The table below lists the net spin moment per atom, formation energy and volume per atom of 12 crystals of three elements, calculated with PBE+U in VASP. The mean atomic mass column is derived from the formula of each crystal, not calculated.

\begin{tabular}{lrrrrr}
\hline
crystal & structure & mean atomic mass (u) & net moment per atom (μB) & formation energy (eV/atom) & volume per atom (Å³) \\
\hline
EuPt2As2 & P4/nmm & 138.39 & 0.00 & -0.770 & 20.3 \\
MnTl2O3 & Pnma & 85.28 & 0.50 & -1.331 & 16.1 \\
TlCo2O3 & P-1 & 61.71 & 0.83 & -1.099 & 20.6 \\
Ba5V5O14 & P-3m1 & 48.56 & 0.21 & -2.865 & 15.1 \\
CoTeO3 & Pnma & 46.91 & 0.60 & -1.411 & 12.3 \\
Cd2Fe2O5 & Cc & 46.28 & 0.00 & -1.514 & 12.8 \\
Mn3Sn2O9 & Cc & 39.02 & 0.64 & -1.675 & 13.7 \\
RbNiF4 & Pmmn & 36.69 & 0.00 & -2.350 & 15.2 \\
MgNi7O8 & P4/mmm & 35.20 & 0.12 & -1.443 & 9.4 \\
SrMn3O6 & C2/m & 34.84 & 1.10 & -2.207 & 11.9 \\
KCo4F13 & I-4 & 28.99 & 0.00 & -2.181 & 12.3 \\
V2PO5 & C2/c & 26.61 & 0.62 & -2.610 & 11.8 \\
\hline
\end{tabular}

Averaged over the 9 crystals that contain oxygen, the net spin moment per atom is 0.51 μB, compared with 0.00 μB for the remaining crystals. Plotting the volume per atom against the net spin moment per atom for these entries gives no recognizable trend.